For each of 6 crystals that contain copper, the mean nearest-neighbour distance, refractive index and elastic constant C33 were calculated with PBEsol, using Quantum ESPRESSO 7.5, and are entered in the table.

| crystal | mean nearest-neighbour distance (Å) | long-wavelength refractive index | C33 (GPa) |
|---|---|---|---|
| MgCu2SiS4 (I-42m) | 2.216 | 2.637 | 102.5 |
| CuScO2 (P6_3/mmc) | 1.888 | 2.475 | 395.6 |
| GaCuO2 (P6_3/mmc) | 1.881 | 2.458 | 504.7 |
| BaCuSF (P4/nmm) | 2.496 | 2.417 | 100.1 |
| AlCuO2 (P6_3/mmc) | 1.868 | 2.404 | 587.2 |
| YCuO2 (P6_3/mmc) | 1.919 | 2.254 | 290.2 |

AlCuO2 has the highest elastic constant C33, at 587.2 GPa. BaCuSF has the lowest, at 100.1 GPa. Listing by mean nearest-neighbour distance and listing by elastic constant C33 give the same sequence read in opposite directions.